Results on ionisation energy, band gap and electron affinity for single layers

Listed below are the ionisation energy, band gap and electron affinity of 7 single layers. All values are calculated, with MS2 as the method and VASP 6.6.1 as the program. Before the present calculations, PBEsol had been used to relax the crystal structures.

| crystal | ionisation energy (eV) | band gap (eV) | electron affinity (eV) |
|---|---|---|---|
| ZnCdBr4 | 7.3 | 4.02 | 3.27 |
| CaZnBr4 | 7.5 | 3.91 | 3.64 |
| AlN | 5.4 | 3.18 | 2.23 |
| SrSbSe3 | 6.2 | 1.75 | 4.41 |
| BiSbS3 | 6.0 | 0.90 | 5.06 |
| BiSbTe3 | 5.2 | 0.88 | 4.30 |
| BiSbSe3 | 5.6 | 0.76 | 4.86 |

The table shows a tendency for ionisation energy and band gap to increase together, though not without exceptions. One departure from the trend concerns BiSbS3 and AlN. With an ionisation energy of 6.0 eV, BiSbS3 lies above AlN at 5.4 eV, but its band gap, 0.90 eV, is smaller than that of AlN, 3.18 eV.